Calculated formation energy, density and mean nearest-neighbour distance for crystals that contain molybdenum

The table lists formation energy, density and mean nearest-neighbour distance for 8 crystals that contain molybdenum, calculated with AM05 in VASP 6.6.1. The mean atomic mass is fixed by the formula and is not a result of the runs. These results do not tell whether every crystal here can be made, and some exist only on paper.

| crystal | structure | formation energy (eV/atom) | mean atomic mass (u) | density (g/cm³) | mean nearest-neighbour distance (Å) |
|---|---|---|---|---|---|
| TaMo3 | Pm-3n | 0.0806 | 117.2 | 12.103 | 2.60 |
| Ta2Mo2Si5Ge3 | Amm2 | -0.4458 | 76.0 | 8.816 | 2.65 |
| AlNiRuMo | P4mm | -0.2998 | 70.7 | 9.020 | 2.53 |
| RhIrMo6 | Pm-3 | -0.0582 | 108.9 | 12.122 | 2.53 |
| Ga12Mo | Im-3 | -0.0915 | 71.7 | 7.266 | 2.74 |
| VWMo2Si8 | I-4m2 | -0.6042 | 54.3 | 6.926 | 2.56 |
| Mo3B2 | P4/mbm | -0.4550 | 61.9 | 9.238 | 2.19 |
| TiMo3 | Cmmm | -0.0680 | 83.9 | 9.105 | 2.69 |

Of all entries, TaMo3 has the highest formation energy, 0.0806 eV/atom, and VWMo2Si8 the lowest formation energy, -0.6042 eV/atom. Mean atomic mass tends to be higher where formation energy is higher. AlNiRuMo and Ta2Mo2Si5Ge3 go against this: AlNiRuMo has the higher formation energy (-0.2998 eV/atom against -0.4458 eV/atom) but the lower mean atomic mass (70.7 u against 76.0 u).